**Calculated density of states near the Fermi level and maximum shift of a host atom of copper interstitials**

For a first look at copper interstitials, the table shows the density of states near the Fermi level and maximum shift of a host atom of 16 of them, as calculated with PBEsol in the unnamed code.

```
crystal,crystal structure,defect,DOS within 0.4 eV of the Fermi level (states/eV per atom),max. shift of a host atom (Å)
Si5Ge5SnC,Pm,"Cu interstitial, cell of 25 atoms",0.15,1.479
GaIn3Sb2As2,Pm,"Cu interstitial, cell of 33 atoms",0.39,0.475
MoO3,ReO3 type,"Cu interstitial, cell of 33 atoms",0.26,0.040
Al4CuPt,R-3m,"Cu interstitial, cell of 25 atoms",0.32,0.079
BaCuAs,P6_3/mmc,"Cu interstitial, cell of 25 atoms",0.29,0.463
Ga2InB2Sb5,R3m,"Cu interstitial, cell of 31 atoms",0.21,0.630
Cs2HgGeCl6,Amm2,"Cu interstitial, cell of 31 atoms",0.05,0.419
Ba2NbFeO6,P4/mmm,"Cu interstitial, cell of 31 atoms",0.24,0.456
SnC,R3m,"Cu interstitial, cell of 33 atoms",0.13,0.125
Cu6SnO8,Fm-3m,"Cu interstitial, cell of 31 atoms",0.48,0.078
Y2CS,R-3m,"Cu interstitial, cell of 29 atoms",0.11,0.229
Sn,diamond,"Cu interstitial, cell of 33 atoms",0.16,0.038
Th2Cu,I4/mcm,"Cu interstitial, cell of 25 atoms",1.11,0.764
Cd3Te2Se,C2,"Cu interstitial, cell of 25 atoms",0.15,1.194
Ag2Te,P2_1/c,"Cu interstitial, cell of 25 atoms",0.14,0.289
ThCu2Si2,I4/mmm,"Cu interstitial, cell of 26 atoms",0.33,0.392
```

The largest maximum shift of a host atom belongs to the Cu interstitial in Si5Ge5SnC (1.479 Å), and the smallest to the Cu interstitial in Sn (0.038 Å). In this table, the density of states near the Fermi level and the maximum shift of a host atom are not related in any clear way.